We consider here 6 crystals of the CsCl type that contain cadmium, whose elastic constant C12 and lattice parameter a were computed with r2SCAN in the unnamed plane-wave code and are listed in the table that follows.

| crystal | C12 (GPa) | a (Å) |
|---|---|---|
| SrCd | 19 | 4.04 |
| LaCd | 40 | 3.93 |
| ScCd | 62 | 3.52 |
| CdAg | 85 | 3.34 |
| CdAu | 105 | 3.35 |
| CdPd | 128 | 3.24 |

At 128 GPa, the elastic constant C12 of CdPd is the highest in the table, whereas that of SrCd, at 19 GPa, is the lowest. The elastic constant C12 and the lattice parameter a broadly move in opposite directions: where the one is higher, the other is usually smaller. Compare CdAu with CdAg. With 105 GPa against 85 GPa, CdAu has a higher elastic constant C12, yet its lattice parameter a of 3.35 Å is larger than the 3.34 Å of CdAg.